Calculations with PBE in GPAW 26.7.0 provided the band gap and formation energy for the 13 crystals that contain rubidium in the following table. Unlike the other columns, the mean atomic mass follows from the formula alone and was not calculated.

```
crystal       structure  mean atomic mass (u)  band gap (eV)  formation energy (eV/atom)
RbW3              Fm-3m                 159.2           0.00                       2.057
RbAg3O2           P-3m1                  73.5           1.29                      -0.391
RbLaAl2As2           Pm                  71.4           0.26                      -0.486
RbK3Te4Se          Ima2                  88.0           0.95                      -0.603
RbNa2S3            Amm2                  37.9           1.15                      -0.831
Cs3RbGa4S8           C2                  63.7           2.96                      -1.065
Rb2Sn4Br5Cl5         Cm                  76.4           2.81                      -1.230
CsRbSnBr2Cl4      I-4m2                  71.0           2.04                      -1.485
Rb3ScI6           Fm-3m                 106.3           2.40                      -1.493
RbK2BiCl6         Fm-3m                  58.5           3.86                      -1.558
RbK2Cr2AgO8       P-3m1                  36.0           2.30                      -1.782
Cs7RbPb2Cl12        R32                  84.3           4.31                      -1.830
CsRbScInF6        F-43m                  49.2           4.05                      -3.042
```

Among these crystals, the highest formation energy belongs to RbW3, at 2.057 eV/atom, and the lowest to CsRbScInF6, at -3.042 eV/atom. On the whole, the formation energy runs against the band gap, with a larger band gap usually accompanied by a lower formation energy.

One case against the tendency: Cs3RbGa4S8, with a larger band gap than RbK2Cr2AgO8 (2.96 eV against 2.30 eV), has a formation energy of -1.065 eV/atom, which is higher than the -1.782 eV/atom of RbK2Cr2AgO8. RbAg3O2 and RbK3Te4Se also depart from the tendency. The band gap of RbAg3O2 is larger (1.29 eV versus 0.95 eV), but its formation energy of -0.391 eV/atom is higher than the -0.603 eV/atom of RbK3Te4Se. The 4 crystals that contain caesium have a mean formation energy of -1.855 eV/atom, while the others average -0.702 eV/atom.